### Point defects in crystals that contain nickel: calculated density of states near the Fermi level and change in volume per atom

Calculations with PBE, run in VASP, gave the density of states near the Fermi level and change in volume per atom of 16 point defects in crystals that contain nickel, which are listed in the table.

| crystal | crystal structure | defect | DOS within 0.4 eV of the Fermi level (states/eV per atom) | change in volume (%) |
|---|---|---|---|---|
| Co2NiSi6 | P-3m1 | 4.17% In | 0.3 | 2.30 |
| Co3NiSi8 | Pm-3m | In-doped, cell of 24 atoms | 0.3 | 3.59 |
| Ni3PtSi4 | R3 | 12.5% Al | 0.4 | 0.15 |
| Al3Ni | R-3m | 8.33% Cd | 0.4 | 2.92 |
| NiSi | P2_13 | 6.25% In | 0.4 | 2.49 |
| Co3NiSi4 | R3 | Au-doped, cell of 32 atoms | 0.4 | 2.75 |
| LaNiIrAs2 | P4/nmm | Al-doped, cell of 30 atoms | 0.5 | 1.49 |
| NiPS | P2_13 | Se-doped, cell of 24 atoms | 0.5 | 1.29 |
| Ti3NiSi4 | Pmc2_1 | 16.7% Ta | 0.5 | 0.31 |
| AlNiCu | P3m1 | 11.1% Cd | 0.6 | 2.82 |
| Ni2Ge | P6_3/mmc | 16.7% Cd | 0.6 | 2.84 |
| Cd2Ni3Sn2 | C2/m | 25% In | 0.6 | -0.04 |
| LuNi2 | cubic Laves | 12.5% Sc | 0.8 | -0.88 |
| TiAlCoNi | P4mm | 12.5% W | 0.8 | -1.38 |
| FeNi3 | Cu3Au type | Cr-doped, cell of 32 atoms | 0.9 | 0.10 |
| ZrNi2 | cubic Laves | Hf-doped, cell of 24 atoms | 1.0 | -0.29 |

On the whole, the density of states near the Fermi level was lower where the change in volume per atom was larger, although the tendency was not strict. Comparing AlNiCu with 11.1% Cd with Ni3PtSi4 with 12.5% Al went against the tendency: the change in volume per atom of AlNiCu with 11.1% Cd was larger (2.82 % against 0.15 %), yet its density of states near the Fermi level was higher (0.6 states/eV per atom against 0.4 states/eV per atom).

Another exception was found for Ni2Ge with 16.7% Cd and Co2NiSi6 with 4.17% In. Although the change in volume per atom of Ni2Ge with 16.7% Cd was larger (2.84 %, compared with 2.30 % for Co2NiSi6 with 4.17% In), its density of states near the Fermi level of 0.6 states/eV per atom was higher than the 0.3 states/eV per atom of Co2NiSi6 with 4.17% In. The change in volume per atom ranged from -1.38 % for TiAlCoNi with 12.5% W to 3.59 % for In-doped Co3NiSi8, so these two crystals had the smallest and the largest change in volume per atom in the set.